**Crystals that contain titanium: formation energies**

For 17 crystals that contain titanium I calculated the formation energies with PBE, using GPAW, and collected the results in the table below. Keep in mind that the mean atomic mass comes from the formula, not from the calculations.

\begin{tabular}{lrr}
\hline
crystal & mean atomic mass (u) & formation energy (eV/atom) \\
\hline
TiAl2Mo (P4/mmm) & 49 & -0.2238 \\
Ba3Ti2SnO9 (Pmm2) & 51 & -2.7648 \\
TiS6N2 (Fdd2) & 30 & 0.0649 \\
HfTiO4 (R-3m) & 48 & -3.0342 \\
Ti5C2N3 (C2/m) & 31 & -1.4036 \\
LiTiPbH6 (P4\_2/mmc) & 30 & 0.1566 \\
Ti2TaNbCo12 (I4/mmm) & 67 & -0.2273 \\
Cs2TiWCl6 (P-3m1) & 71 & -1.3323 \\
Ti3Al4W9 (C2) & 119 & -0.1182 \\
Ti3PdSi2Ge2 (Pm) & 56 & -0.3747 \\
TiMo2N3 (P2/m) & 47 & -0.6188 \\
Ba2TiMnO6 (P4/mmm) & 47 & -2.5793 \\
Ti3Co3SiGe2 (P-62c) & 55 & -0.6504 \\
ScTiBi2O6 (R3) & 61 & -2.1493 \\
HfTiO4 (I-4m2) & 48 & -3.2180 \\
TiNb3Ir8 (P-4m2) & 155 & -0.2616 \\
Ti2NbVSi4 (Pmm2) & 44 & -0.4065 \\
\hline
\end{tabular}

If you compare the formation energy column with the mean atomic mass column, there is no clear pattern between them in this set. Among the 5 crystals that contain oxygen, the mean formation energy is -2.7491 eV/atom. The remaining crystals give -0.4496 eV/atom. In this set, LiTiPbH6 has the highest formation energy, 0.1566 eV/atom, and HfTiO4 (I-4m2) the lowest, -3.2180 eV/atom.